Calculations with LDA (VWN) in FLEUR MaX-R8.1 give the densities of states near the Fermi level of the 10 crystals that contain gold listed in the table below. The structures used here are not relaxed with the present method but had been relaxed earlier with r2SCAN. The mean atomic mass in the table is not a result of the calculations. It follows directly from the formula.

| crystal | structure | DOS within 0.2 eV of the Fermi level (states/eV per atom) | mean atomic mass (u) |
|---|---|---|---|
| V5Au | Cmmm | 0.97 | 75.3 |
| AlAuTe2 | P-3m1 | 0.37 | 119.8 |
| NiAuSn | I4/mmm | 0.67 | 124.8 |
| AuSn4 | Ccce | 0.45 | 134.4 |
| InAgAu | R3m | 0.35 | 139.9 |
| CuAu3Sn4 | P2/m | 0.34 | 141.2 |
| AgAuSn | R3m | 0.36 | 141.2 |
| In2Au | antifluorite | 0.34 | 142.2 |
| InAgAu2 | I-4m2 | 0.29 | 154.2 |
| CuAu7 | Fm-3m | 0.32 | 180.3 |

The density of states near the Fermi level spans a range from 0.29 states/eV per atom for InAgAu2 up to 0.97 states/eV per atom for V5Au. As a broad tendency, the crystals with the higher density of states near the Fermi level are those with the lower mean atomic mass, but the tendency admits exceptions. Compare NiAuSn with AlAuTe2. The density of states near the Fermi level is 0.67 states/eV per atom for NiAuSn and 0.37 states/eV per atom for AlAuTe2, so that of NiAuSn is higher. Even so, the mean atomic mass of NiAuSn, 124.8 u, is higher than that of AlAuTe2, 119.8 u.